Calculations with PBE in the unnamed code give the Poisson's ratio and bulk modulus of the 14 crystals that contain lead listed in the table below. Whether all of these crystals can be made is not something a calculation of this kind can show, and some are known only on paper.

```
crystal             Poisson's ratio  bulk modulus (GPa)
Pb4TeSe3 (R3m)                 0.31               30.61
InPb (R-3m)                    0.40               37.53
Ge3Pb (P-4m2)                  0.26               44.14
Pb7SeS6 (C2/m)                 0.26               51.77
GeSnPbC (Pmm2)                 0.34               52.49
PbS (rock salt)                0.26               53.07
WMoPb2O8 (I-4)                 0.34               65.20
Ti2SnPb3O9 (P4mm)              0.30               68.47
NiPtRh2Pb8 (P422)              0.35               75.10
Ti2CdPb (Pmmm)                 0.29               88.56
SrSn2PbO6 (Pmm2)               0.26              123.94
NbAlPb2O6 (Amm2)               0.37              146.39
InPt5Pb (P4/mmm)               0.35              151.27
ZrTiPb2O6 (P4/mmm)             0.28              163.62
```

For Pb7SeS6 the bulk modulus is 51.77 GPa, for GeSnPbC it is 52.49 GPa, hardly different. The Poisson's ratio of the two, 0.26 and 0.34, differs clearly. One looks in vain here for a clear link between the bulk modulus and the Poisson's ratio.